**Results for crystals that contain niobium, density of states near the Fermi level, minimum optical phonon frequency and maximum zone-centre phonon frequency without LO shift**

Here are calculated values for 7 crystals that contain niobium, covering density of states near the Fermi level, minimum optical phonon frequency and maximum zone-centre phonon frequency without LO shift, obtained with rVV10 using VASP. The mean atomic mass given in the table is derived from the formula alone.

| crystal | mean atomic mass (u) | DOS within 0.2 eV of the Fermi level (states/eV per atom) | min. optical phonon at Γ (cm⁻¹) | max. phonon at Γ, no LO shift (cm⁻¹) |
|---|---|---|---|---|
| NbN (NiAs type) | 53.46 | 0.205 | 164.78 | 627 |
| NbSnS4 (P-6m2) | 56.64 | 0.599 | -61.72 | 354 |
| NbWS4 (P-6m2) | 67.50 | 0.459 | 22.45 | 398 |
| NbCoSb (half-Heusler) | 91.20 | 1.526 | 181.22 | 215 |
| NbWSe4 (P-6m2) | 98.77 | 0.490 | 20.27 | 294 |
| NbRu3 (Cu3Au type) | 99.03 | 1.194 | 136.88 | 203 |
| NbTe2 (R3m) | 116.04 | 1.007 | 91.68 | 223 |

There is a general tendency for the density of states near the Fermi level to be lower where the maximum zone-centre phonon frequency without LO shift is higher, with some exceptions. One pair that goes against the trend is NbSnS4 and NbWSe4. The maximum zone-centre phonon frequency without LO shift is 354 cm⁻¹ for NbSnS4 and 294 cm⁻¹ for NbWSe4, while the density of states near the Fermi level is 0.599 states/eV per atom and 0.490 states/eV per atom, so the density of states near the Fermi level of NbSnS4 is higher despite its higher maximum zone-centre phonon frequency without LO shift. As for the phonon table, the negative frequencies are imaginary ones written with a minus sign. Their presence means this form of the structure is not stable.